For 18 films that contain cadmium, the following table gives the surface energy, ionisation energy and mean nearest-neighbour distance. These values come from calculations with PBE, carried out in the unnamed plane-wave code.

| crystal | crystal structure | film | surface energy (J/m²) | ionisation energy (eV) | mean nearest-neighbour distance (Å) |
|---|---|---|---|---|---|
| CdSO4(100) | Pmn2_1 | 13.1 Å | 0.314 | 7.6 | 1.62 |
| MgZnCdO3(11-20) | P3m1 | 6.3 Å | 1.167 | 5.2 | 1.98 |
| MgZn3Cd2O6(10-10) | P31m | 10.2 Å | 0.719 | 5.8 | 1.99 |
| MgZnCd2S2O2(110) | Amm2 | 5.2 Å | 0.660 | 5.4 | 2.09 |
| Zn3CdS4(11-20) | P3m1 | 9.8 Å | 0.327 | 6.1 | 2.34 |
| BeCdSn2P4(100) | I-4 | 8.5 Å | 0.717 | 4.8 | 2.35 |
| CdS(11-20) | wurtzite | 8.4 Å | 0.316 | 6.1 | 2.50 |
| Cd5SeS4(11-20) | R3m | 8.5 Å | 0.318 | 5.9 | 2.52 |
| Cd5Se2S3(010) | Cm | 6.4 Å | 0.338 | 5.8 | 2.53 |
| ZnCdTeSe(11-20) | R3m | 10.9 Å | 0.252 | 5.4 | 2.55 |
| ZnCd3Te2Se2(11-20) | P3m1 | 6.7 Å | 0.152 | 5.6 | 2.63 |
| CdPbTeS(11-20) | R3m | 6.4 Å | 0.131 | 5.1 | 2.69 |
| Cd2Hg3Te3Se2(010) | Cm | 9.2 Å | 0.140 | 5.2 | 2.70 |
| Cd2Hg2Te3Se(11-20) | R3m | 6.9 Å | 0.170 | 5.2 | 2.75 |
| Cd5Te4Se(11-20) | R3m | 6.9 Å | 0.219 | 5.4 | 2.76 |
| MgCdTe2(11-20) | R3m | 9.3 Å | 0.251 | 5.6 | 2.78 |
| MgCd3HgTe5(100) | Imm2 | 7.0 Å | 0.226 | 5.2 | 2.81 |
| CdPbTe2(11-20) | R-3m | 11.2 Å | 0.286 | 4.6 | 2.97 |

As a tendency, the crystals whose surface energy is higher show a smaller mean nearest-neighbour distance, even if a few do not fit. Compare CdPbTe2(11-20) with ZnCd3Te2Se2(11-20): CdPbTe2(11-20) has the higher surface energy, 0.286 J/m² against 0.152 J/m², while its mean nearest-neighbour distance of 2.97 Å is larger than the 2.63 Å of ZnCd3Te2Se2(11-20). BeCdSn2P4(100) and CdSO4(100) also do not follow the pattern, since BeCdSn2P4(100) has the higher surface energy of the two, 0.717 J/m² to 0.314 J/m², while its mean nearest-neighbour distance of 2.35 Å is larger than the 1.62 Å of CdSO4(100). CdSO4(100) and Cd5SeS4(11-20) have nearly the same surface energy, 0.314 J/m² and 0.318 J/m², yet their mean nearest-neighbour distance differs clearly, at 1.62 Å and 2.52 Å respectively.